### Results for crystals that contain fluorine: volume per atom and maximum atomic spin moment

Quantum ESPRESSO 7.5 calculations at the PBEsol level provide the volume per atom and maximum atomic spin moment listed here for 7 crystals that contain fluorine.

| crystal | structure | volume per atom (Å³) | max. spin moment of an atom (μB) |
|---|---|---|---|
| CrF2 | P2_1/c | 12.9 | 3.027 |
| Ba2NiF6 | I4/mmm | 14.7 | 1.640 |
| BaNiF4 | Cmc2_1 | 14.4 | 1.638 |
| KFeF3 | P4/mmm | 13.6 | 3.354 |
| CaFeF4 | I4/mcm | 12.6 | 3.339 |
| MgFeF4 | Cmmm | 11.5 | 3.421 |
| CrTlF3 | cubic perovskite | 14.4 | 3.175 |

The largest volume per atom in the table belongs to Ba2NiF6 (14.7 Å³), the smallest to MgFeF4 (11.5 Å³). In most cases, the crystals whose volume per atom is larger have a smaller maximum atomic spin moment. One exception is Ba2NiF6: its volume per atom is larger than that of BaNiF4 (14.7 Å³ against 14.4 Å³), yet its maximum atomic spin moment is larger (1.640 μB against 1.638 μB). A mean volume per atom of 12.6 Å³ is found for the 3 crystals that contain iron, against 14.1 Å³ for the others.